# Calculated minimum direct gap and electron affinity of films with (110) faces

For 9 films with (110) faces, the minimum direct gap and electron affinity are given in the following table. The values were obtained from calculations with HSE06@PBE in GPAW. For the relaxation of the crystal structures, which was done before these calculations, r2SCAN had been used.

```
crystal        crystal structure    film  minimum direct gap (eV)  electron affinity (eV)
SrS(110)               rock salt   8.5 Å                     3.14                    1.75
ZnO(110)             zinc blende   9.7 Å                     2.78                    4.62
Rb2ICl(110)               P4/mmm   5.8 Å                     4.66                    1.42
KCl(110)               rock salt  11.0 Å                     5.59                    1.19
SiO2(110)                 C222_1   4.4 Å                     7.47                    2.27
K2SiF6(110)                Fm-3m  11.4 Å                     8.99                    1.12
CsYHgSe3(110)               Cmcm   4.1 Å                     2.93                    2.63
NaNO2(110)                  Imm2   9.1 Å                     4.52                    2.52
TaRhO4(110)               I4_1md   7.1 Å                     2.10                    5.50
```

In general, the minimum direct gap tends to be smaller where the electron affinity is larger. This is a tendency, not a strict rule. An exception to this tendency is formed by SiO2(110) and Rb2ICl(110). The electron affinity of SiO2(110) is larger (2.27 eV against 1.42 eV), yet its minimum direct gap (7.47 eV) is larger than that of Rb2ICl(110) (4.66 eV). The smallest minimum direct gap in this set, 2.10 eV, belongs to TaRhO4(110), and the largest minimum direct gap, 8.99 eV, belongs to K2SiF6(110).